The volume per atom and lattice parameter b shown here were obtained from PBEsol calculations in SIESTA for 9 crystals of space group Imma that contain copper.

| crystal | volume per atom (Å³) | b (Å) |
|---|---|---|
| AlCoCu | 12.321 | 4.987 |
| AlCuRu | 12.812 | 4.997 |
| AlCuPt | 13.370 | 5.187 |
| LiCuPt | 14.647 | 5.234 |
| LiCuPd | 14.585 | 5.239 |
| AlCuAg | 15.257 | 5.308 |
| LiCuAg | 15.792 | 5.436 |
| LiCuAu | 15.706 | 5.454 |
| CdCuAg | 16.327 | 5.482 |

The largest lattice parameter b in the table was found for CdCuAg, at 5.482 Å, while the smallest lattice parameter b was that of AlCoCu, at 4.987 Å. Crystals with a larger lattice parameter b tended to have a larger volume per atom as well.

An exception to this was LiCuPd: its lattice parameter b (5.239 Å) was larger than that of LiCuPt (5.234 Å), but its volume per atom (14.585 Å³) was smaller than that of LiCuPt (14.647 Å³). The 4 crystals that contain aluminium had a mean lattice parameter b of 5.120 Å, while the mean for the remaining crystals was 5.369 Å.